# Table of calculated maximum shift of a host atom and outward shift of the neighbours for point defects in crystals that contain zinc

The maximum shift of a host atom and outward shift of the neighbours reported here for 9 point defects in crystals that contain zinc are calculated values. They were obtained with LAMMPS, using Stillinger-Weber.

```
crystal     crystal structure                                                                           defect  max. shift of a host atom (Å)  mean outward shift of neighbours (Å)
ZnHgSeS                   R3m                                       Hg vacancy (site 2 of 4), cell of 47 atoms                            0.5                                 -0.33
Zn4Te3Se                  R3m                                       Zn vacancy (site 4 of 4), cell of 31 atoms                            0.4                                 -0.38
Zn4CdS5                   R3m                                       Zn vacancy (site 1 of 4), cell of 29 atoms                            0.3                                 -0.33
ZnS                      P3m1                                       Zn vacancy (site 8 of 8), cell of 47 atoms                            0.3                                 -0.32
Zn4Te2SeS                P3m1                                 S-on-Te antisite (site 2 of 2), cell of 32 atoms                            0.2                                 -0.20
Zn2Hg2SeS3               Pmm2                                        S vacancy (site 2 of 2), cell of 31 atoms                            0.2                                 -0.04
ZnCdTeSe                   Cm  Zn-on-Cd antisite, +2.25% biaxial strain in the (11-20) plane, cell of 32 atoms                            0.1                                 -0.12
Zn2TeSe                    Pm                                       Te vacancy (site 1 of 3), cell of 23 atoms                            0.1                                 -0.05
Zn6Te5Se                 P31m                                       Te vacancy (site 1 of 2), cell of 35 atoms                            0.1                                 -0.05
```

Where the maximum shift of a host atom is larger, the outward shift of the neighbours is mostly smaller. An exception to this trend is the S vacancy in Zn2Hg2SeS3: its maximum shift of a host atom is larger than that of the Zn-on-Cd antisite in ZnCdTeSe (0.2 Å vs 0.1 Å), yet its outward shift of the neighbours is larger (-0.04 Å vs -0.12 Å).